## Calculated mean nearest-neighbour distance and surface energy of films with (10-10) faces that contain nitrogen

We calculated the mean nearest-neighbour distance and surface energy of 6 films with (10-10) faces that contain nitrogen with PET-OMat-S+D3(BJ), using UPET 0.3.1, and list them in the following table.

| crystal | crystal structure | film | mean nearest-neighbour distance (Å) | surface energy (J/m²) |
|---|---|---|---|---|
| Sc2InN3(10-10) | P-3m1 | 8.4 Å | 2.095 | 3.191 |
| ScAlN2(10-10) | R-3m | 4.3 Å | 1.939 | 3.148 |
| AlN(10-10) | P6_3/mmc | 8.6 Å | 1.885 | 2.335 |
| Sc2Al3InN6(10-10) | P31m | 14.8 Å | 1.924 | 1.655 |
| AlGa2In3N6(10-10) | P31m | 15.2 Å | 1.964 | 1.473 |
| InN(10-10) | wurtzite | 6.2 Å | 2.087 | 1.416 |

The values of mean nearest-neighbour distance scatter without a clear dependence on surface energy. The mean nearest-neighbour distance is largest for Sc2InN3(10-10), at 2.095 Å, and smallest for AlN(10-10), at 1.885 Å.